Each row of the table belongs to one of 9 crystals that contain phosphorus and shows its volume per atom and band gap, as VASP calculates them with r2SCAN.

| crystal | volume per atom (Å³) | band gap (eV) |
|---|---|---|
| Na6SbPTe8 (Amm2) | 31.7 | 0.000 |
| Y3Sc3FeP2 (Amm2) | 21.1 | 0.000 |
| Ni2Sb2PCl (P2_1) | 18.1 | 0.000 |
| AlGa3Bi3P (Pmm2) | 28.7 | 0.000 |
| TiCrP (P-62m) | 12.6 | 0.000 |
| GaBSbP (R3m) | 19.3 | 0.877 |
| Al2SbP (Pm) | 24.6 | 0.955 |
| RbMg4As2P (P4/mmm) | 25.4 | 1.641 |
| K2PO3F (Pnma) | 16.1 | 5.355 |

The smallest volume per atom belongs to TiCrP (12.6 Å³), the largest volume per atom to Na6SbPTe8 (31.7 Å³). The volume per atom does not follow the band gap in any clear way here.